I calculated formation energy, bulk modulus and band gap for 10 crystals of space group Cm with PBE, using GPAW. The results are collected in the table below.

<table>
<tr><th>crystal</th><th>formation energy (eV/atom)</th><th>bulk modulus (GPa)</th><th>band gap (eV)</th></tr>
<tr><td>Sc2AlInN4</td><td>-1.061</td><td>195.4</td><td>1.34</td></tr>
<tr><td>TaNbP4</td><td>-0.726</td><td>158.7</td><td>0.00</td></tr>
<tr><td>NbVAs4</td><td>-0.460</td><td>122.8</td><td>0.00</td></tr>
<tr><td>MnZnS2</td><td>-0.702</td><td>63.5</td><td>1.25</td></tr>
<tr><td>Al4Sb2AsP</td><td>-0.330</td><td>59.8</td><td>0.95</td></tr>
<tr><td>Al2SbAs</td><td>-0.308</td><td>56.8</td><td>1.05</td></tr>
<tr><td>SiGe3Sn2</td><td>0.059</td><td>53.3</td><td>0.00</td></tr>
<tr><td>AlGa3Bi2As2</td><td>-0.149</td><td>47.4</td><td>0.00</td></tr>
<tr><td>AlGaIn2Sb4</td><td>-0.145</td><td>40.7</td><td>0.00</td></tr>
<tr><td>MgZn2CdTe4</td><td>-0.558</td><td>37.9</td><td>1.11</td></tr>
</table>

Of all the crystals, Sc2AlInN4 has the highest bulk modulus, at 195.4 GPa, and MgZn2CdTe4 has the lowest, at 37.9 GPa. The bulk modulus and the formation energy tend to move in opposite directions: a higher bulk modulus usually comes with a lower formation energy. This does not hold for Al2SbAs and MgZn2CdTe4. Although Al2SbAs has the higher bulk modulus (56.8 GPa against 37.9 GPa), its formation energy of -0.308 eV/atom is higher than that of MgZn2CdTe4, -0.558 eV/atom. Some of these crystals exist only on paper, and calculations like these do not show whether they can all be made.